## Calculated minimum direct gap and effective hole mass for crystals that contain potassium

For this table we calculated the minimum direct gap and effective hole mass of 7 crystals that contain potassium, using PBE as implemented in GPAW. The geometries going into these calculations come from a prior relaxation with PBEsol.

```
crystal     structure  minimum direct gap (eV)  hole mass (mₑ)
KPH2SO3            Cm                    4.824           7.195
KYCd2Cl8           Cm                    3.261           3.791
KLiTa2O6          R32                    2.609           2.165
K4AgAuSbAs         Cm                    1.197           1.441
K2SnSe3           P-1                    1.694           0.820
KAg2PS4         I-42m                    1.830           0.725
KBeSb        P6_3/mmc                    1.306           0.327
```

Crystals with a larger effective hole mass tend to have a larger minimum direct gap as well, though not in every case. One exception is K4AgAuSbAs. Its effective hole mass is larger than that of KAg2PS4 (1.441 mₑ against 0.725 mₑ), yet its minimum direct gap is smaller (1.197 eV against 1.830 eV). The minimum direct gap spans from 1.197 eV for K4AgAuSbAs up to 4.824 eV for KPH2SO3.